### Crystals that contain iron: mean nearest-neighbour distance and density

Using VASP 6.6.1 and PBEsol, I worked out the mean nearest-neighbour distance and density of 12 crystals that contain iron. The results are gathered in the table. No calculation lies behind the mean atomic mass. The formula fixes it.

```
crystal	mean atomic mass (u)	mean nearest-neighbour distance (Å)	density (g/cm³)
Li4Fe4SbAsP2 (I4mm)	42.5	2.3882	4.96
FePdB2 (I-4m2)	46.0	1.9873	8.54
GaFe2N (P2_1)	48.9	1.9419	7.82
Fe2BiSbO6 (R3)	53.8	1.9792	7.73
MnFeCo (Fmm2)	56.6	2.4018	8.75
Fe3Co (Pmm2)	56.6	2.3768	9.59
Fe5Ni4 (I4/mmm)	57.1	2.4500	8.79
MnFe2CoNi4 (Pmmm)	57.5	2.4412	8.75
MnFeGe (P6_3/mmc)	61.1	2.4131	8.35
MnFeNi3Pd3 (P4mm)	75.8	2.5130	10.06
TaFePb4O8 (Cmmm)	85.3	2.1296	9.89
CrFeSb2 (P-3m1)	87.8	2.5896	8.22
```

- Crystals with a larger mean nearest-neighbour distance mostly turn out to have a higher mean atomic mass as well.
- The rule does not hold for Fe5Ni4 compared with TaFePb4O8. Its mean nearest-neighbour distance is larger (2.4500 Å versus 2.1296 Å), but its mean atomic mass is lower (57.1 u versus 85.3 u).
- Likewise, Li4Fe4SbAsP2 has a larger mean nearest-neighbour distance than Fe2BiSbO6 (2.3882 Å and 1.9792 Å), while the mean atomic mass of Li4Fe4SbAsP2, 42.5 u, is lower than the 53.8 u of Fe2BiSbO6.
- CrFeSb2 has the largest mean nearest-neighbour distance here (2.5896 Å), while GaFe2N sits at the other end with 1.9419 Å.